Calculations with UPET at the PET-OMat-S level yielded the density, formation energy and bulk modulus reported below for 11 crystals that contain lithium. The mean atomic mass is not a calculated result but follows directly from the chemical formula.

| crystal | density (g/cm³) | formation energy (eV/atom) | mean atomic mass (u) | bulk modulus (GPa) |
|---|---|---|---|---|
| Li2Cd2Pd3Pt9 (Fmm2) | 15.469 | −0.284 | 144.6 | 167.07 |
| LiMgBi (P4/nmm) | 5.662 | −0.352 | 80.1 | 35.87 |
| Li2GeTe3 (Imm2) | 4.183 | −0.519 | 78.2 | 22.17 |
| Li2TiAu (P4/mmm) | 6.732 | −0.044 | 64.7 | 52.93 |
| LiAsSe2 (R-3m) | 4.777 | −0.523 | 60.0 | 43.13 |
| LiFe6Si2Ge2 (R3m) | 6.656 | −0.235 | 49.4 | 144.59 |
| LiNiSe2S2 (P2/m) | 4.370 | −0.415 | 47.9 | 51.50 |
| Li2GaNi3 (R-3m) | 5.490 | −0.209 | 43.3 | 95.56 |
| Li2ZrTi (Imma) | 3.128 | 0.102 | 38.2 | 29.59 |
| Li6CoSb2 (P-62m) | 3.538 | −0.178 | 38.2 | 32.33 |
| Li3Sb (Fm-3m) | 3.368 | −0.639 | 35.6 | 31.62 |

The bulk modulus is highest for Li2Cd2Pd3Pt9 (167.07 GPa) and lowest for Li2GeTe3 (22.17 GPa). The density and the bulk modulus tend to increase together, so that crystals whose density is higher mostly show a higher bulk modulus. This trend does not hold for every pair, however. Of LiMgBi and LiNiSe2S2, LiMgBi has the higher density (5.662 g/cm³ against 4.370 g/cm³), yet its bulk modulus (35.87 GPa) is lower than that of LiNiSe2S2 (51.50 GPa). The density of Li2TiAu (6.732 g/cm³) is close to that of LiFe6Si2Ge2 (6.656 g/cm³), yet the two differ markedly in bulk modulus, with 52.93 GPa against 144.59 GPa.